Here are 9 crystals that contain titanium. We calculated their density, density of states near the Fermi level and formation energy with PBEsol, using the unnamed plane-wave code. The mean atomic mass is here for reference. It's fixed by the formula, not computed.

```
crystal,structure,density (g/cm³),mean atomic mass (u),DOS within 0.2 eV of the Fermi level (states/eV per atom),formation energy (eV/atom)
HfTiWC,R3m,11.840,106,1.21,-0.215
Ti5Ni3,P4/mmm,6.197,52,1.10,-0.315
Ti3Cu2,I4/mmm,6.259,54,1.07,-0.088
TiCoSi,P-62m,5.942,45,0.72,-0.863
ZrTi3N4,P4/mmm,6.020,36,0.41,-1.869
TiPtSiGe,Pmn2_1,9.080,86,0.38,-0.613
TiNbCN,I4_1md,6.777,42,0.34,-1.215
HfTiSiGe,Pm,8.374,82,0.33,-0.751
Ti4C3O,Cmmm,5.160,30,0.31,-1.434
```

For the density, the two ends are HfTiWC at 11.840 g/cm³ and Ti4C3O at 5.160 g/cm³. Now compare the mean atomic mass with the density. A higher mean atomic mass mostly comes with a higher density. The trend isn't perfect. Compare Ti5Ni3 with TiNbCN. Mean atomic mass: 52 u and 42 u. Density: 6.197 g/cm³ and 6.777 g/cm³. So Ti5Ni3 has the higher mean atomic mass, but its density is lower. Ti5Ni3 has heavier atoms than TiNbCN. Still, Ti5Ni3 is the less dense one. That is because its atoms take up more room: 13.9 Å³ per atom against 10.2 Å³. The volume difference is the whole story here.